### Mean nearest-neighbour distance, elastic constant C13, elastic constant C33 and elastic constant C44 of crystals that contain sulfur

Listed below are the mean nearest-neighbour distance, elastic constant C13, elastic constant C33 and elastic constant C44 of 7 crystals that contain sulfur. All values were obtained from calculations with PBEsol in the unnamed plane-wave code. It cannot be concluded from these calculations that all of the crystals listed can be made, since some exist only on paper.

| crystal | mean nearest-neighbour distance (Å) | C13 (GPa) | C33 (GPa) | C44 (GPa) |
|---|---|---|---|---|
| Mg2InCuS4 (I-42m) | 2.3565 | 57.03 | 82.55 | 30 |
| Zn2Cd2SeS3 (R3m) | 2.4171 | 44.27 | 116.23 | 19 |
| ZnBe3SeS3 (R3m) | 2.1461 | 43.40 | 188.40 | 44 |
| Zn3CdSe2S2 (P3m1) | 2.3813 | 42.64 | 122.81 | 22 |
| Hg5TeSeS3 (R3m) | 2.5892 | 38.24 | 85.36 | 12 |
| Hg5Se4S (R3m) | 2.6206 | 37.96 | 83.65 | 12 |
| ZrSn3S8 (R-3m) | 2.5706 | 18.21 | 77.48 | 21 |

In this set, the mean nearest-neighbour distance is largest for Hg5Se4S and smallest for ZnBe3SeS3, with values of 2.6206 Å and 2.1461 Å. A larger mean nearest-neighbour distance tends to go with a lower elastic constant C44 in this table. This does not hold for ZrSn3S8 and Zn2Cd2SeS3. The mean nearest-neighbour distance of ZrSn3S8 is larger (2.5706 Å against 2.4171 Å), but its elastic constant C44 is higher (21 GPa against 19 GPa).